For 6 crystals that contain antimony, the density, volume per atom and formation energy shown below come from calculations with WC, run in Quantum ESPRESSO.

| crystal | structure | density (g/cm³) | volume per atom (Å³) | formation energy (eV/atom) |
|---|---|---|---|---|
| CuAgPdSb | F-43m | 10.074 | 16.47 | −0.04 |
| Ba2BiSbCl2O4 | Amm2 | 5.854 | 21.00 | −2.10 |
| BaSbClO2 | Cmcm | 5.289 | 20.50 | −2.14 |
| AlSb | Immm | 5.471 | 22.57 | 0.02 |
| AlSb | I-4m2 | 5.418 | 22.79 | 0.04 |
| NaSbS2 | P4/mmm | 4.112 | 21.09 | −0.60 |

AlSb (I-4m2) tops the list for formation energy with 0.04 eV/atom, while BaSbClO2 comes last with −2.14 eV/atom. Where the formation energy is higher, the volume per atom is mostly larger too. The tendency has exceptions, among them CuAgPdSb and Ba2BiSbCl2O4. Although the formation energy of CuAgPdSb is higher, at −0.04 eV/atom against −2.10 eV/atom, its volume per atom is smaller: 16.47 Å³ against 21.00 Å³.